Calculated ionisation energy, electron affinity and band gap of films that contain germanium

I calculated the ionisation energy, electron affinity and band gap of 8 films that contain germanium with HSE06, using the unnamed plane-wave code, and put the results in the table below. The structures were relaxed beforehand with r2SCAN, not with the method used for these values.

```
crystal          crystal structure             film  ionisation energy (eV)  electron affinity (eV)  band gap (eV)
Cu2GeTeS2(100)                Imm2            7.8 Å                    5.60                     4.4          1.163
Cu2GeS3(010)                  Imm2           22.1 Å                    5.30                     4.6          0.692
Si2GeSn(11-20)                 R3m  4.1 Å, H-capped                    5.39                     2.6          2.742
BaAlGeF(101)                P4/nmm            7.7 Å                    2.32                     2.0          0.354
CuGeAsSe(11-20)                R3m            3.9 Å                    5.71                     4.0          1.701
HgGeS(11-20)                  P3m1           10.7 Å                    5.42                     4.0          1.411
Mg2Ge(110)            antifluorite           11.2 Å                    4.13                     3.5          0.586
TiNiGe(110)           half-Heusler            9.9 Å                    4.34                     4.0          0.347
```

I get the largest band gap for Si2GeSn(11-20), 2.742 eV, and the smallest band gap for TiNiGe(110), 0.347 eV. As a rough trend, the entries with a higher ionisation energy also have a larger band gap. It doesn't hold for every pair. For Cu2GeTeS2(100) I get an ionisation energy of 5.60 eV and a band gap of 1.163 eV, for Si2GeSn(11-20) an ionisation energy of 5.39 eV and a band gap of 2.742 eV, so Cu2GeTeS2(100) has the higher ionisation energy but its band gap is smaller.